Results for crystals that contain hafnium: mean nearest-neighbour distance, formation energy and density

Using WC in GPAW, we calculate the mean nearest-neighbour distance, formation energy and density for each of 9 crystals that contain hafnium. The table shows the values.

| crystal | mean nearest-neighbour distance (Å) | formation energy (eV/atom) | density (g/cm³) |
|---|---|---|---|
| HfNbW4C6 (P3m1) | 2.185 | -0.16 | 13.9 |
| HfTaC (P3m1) | 2.215 | -0.63 | 14.0 |
| HfSiN2 (P4/mmm) | 2.216 | -0.67 | 8.9 |
| HfTi2C3 (P-3m1) | 2.195 | -0.90 | 8.0 |
| HfZn2SnO6 (R3) | 2.036 | -2.08 | 7.6 |
| HfTiN2 (P4/mmm) | 2.191 | -1.85 | 10.0 |
| HfSnS4 (Imma) | 2.545 | -0.96 | 5.1 |
| HfCu (CsCl type) | 2.775 | -0.10 | 12.2 |
| HfZnO3 (R-3) | 2.037 | -2.61 | 8.4 |

The formation energy is highest for HfCu, at -0.10 eV/atom, and lowest for HfZnO3, at -2.61 eV/atom. As a tendency, the table pairs a higher formation energy with a higher density. HfSnS4 and HfZnO3 go against this tendency: HfSnS4 has the higher formation energy (-0.96 eV/atom against -2.61 eV/atom), yet its density is lower, 5.1 g/cm³ against 8.4 g/cm³. For the remaining crystals the mean formation energy is -1.38 eV/atom, while for the 3 that contain carbon it is -0.56 eV/atom.